Calculations with SIESTA at the PBEsol level furnish the electron affinity, band gap and ionisation energy of the 13 films that contain carbon collected in the following table.

| crystal | crystal structure | film | electron affinity (eV) | band gap (eV) | ionisation energy (eV) |
|---|---|---|---|---|---|
| Si3GeSn2C4(11-20) | R3m | 3.4 Å | 3.92 | 0.73 | 4.65 |
| Cs2PtC2(11-20) | P-3m1 | 8.6 Å | 1.19 | 0.87 | 2.06 |
| SiC(11-20) | wurtzite | 7.7 Å, H-capped | 2.23 | 2.91 | 5.14 |
| CsKPtC2(11-20) | – | 10 Å, Cs at the surface | 0.71 | 0.95 | 1.67 |
| Si9C(11-20) | R3m | 3.7 Å | 4.43 | 0.63 | 5.07 |
| SnGeSiC(11-20) | P3m1 | 7.4 Å | 4.24 | 0.31 | 4.54 |
| Ge7C(11-20) | P3m1 | 7.6 Å | 4.33 | 0.19 | 4.52 |
| In2CS(11-20) | P3m1 | 5.7 Å | 4.35 | 0.21 | 4.56 |
| Nb2SeCO2(100) | P2_1 | 5.4 Å | 4.22 | 0.95 | 5.17 |
| KNaPtC2(11-20) | – | 10 Å, Na at the surface | 2.78 | 0.32 | 3.10 |
| Sc2CS(11-20) | P3m1 | 5.6 Å | 2.04 | 1.12 | 3.16 |
| SiSnC2(11-20) | R3m | 10.0 Å | 4.57 | 0.33 | 4.91 |
| K2PtC2(11-20) | – | 10 Å, K at the surface | 1.40 | 0.68 | 2.07 |

Of the crystals in the table, SiSnC2(11-20) has the largest electron affinity, at 4.57 eV, and CsKPtC2(11-20) the smallest, at 0.71 eV. A higher ionisation energy tends to accompany a larger electron affinity in this table. Compare SiC(11-20) with Ge7C(11-20). With 5.14 eV against 4.52 eV, SiC(11-20) has a higher ionisation energy, yet its electron affinity of 2.23 eV is smaller than the 4.33 eV of Ge7C(11-20).